This entry gives the calculated volume per atom and formation energy for 11 crystals of space group P4/mmm, obtained with PBE in VASP.

| crystal | volume per atom (Å³) | formation energy (eV/atom) |
|---|---|---|
| SrCa | 48.73 | 0.01 |
| InTlSeS | 25.55 | -0.31 |
| MnCd3 | 19.86 | 0.16 |
| RbPrV4P4 | 19.42 | -0.77 |
| HoGa3Fe | 16.97 | -0.41 |
| ZrTaSiC | 15.13 | -0.23 |
| Zn2AlPt3 | 14.65 | -0.72 |
| Sr2TaSnO6 | 14.29 | -2.52 |
| NbGaPb2O6 | 13.00 | -1.85 |
| CsLaP2O7 | 12.79 | -2.08 |
| LiNiO2 | 8.06 | -1.15 |

The formation energy ranges from -2.52 eV/atom for Sr2TaSnO6 to 0.16 eV/atom for MnCd3. A higher formation energy generally goes along with a larger volume per atom in this table, although the trend is not strict. Against the trend, the volume per atom of LiNiO2 is smaller than that of Sr2TaSnO6, 8.06 Å³ against 14.29 Å³, although its formation energy is higher, -1.15 eV/atom against -2.52 eV/atom. The 4 crystals that contain oxygen have a mean formation energy of -1.90 eV/atom, the others a mean of -0.32 eV/atom.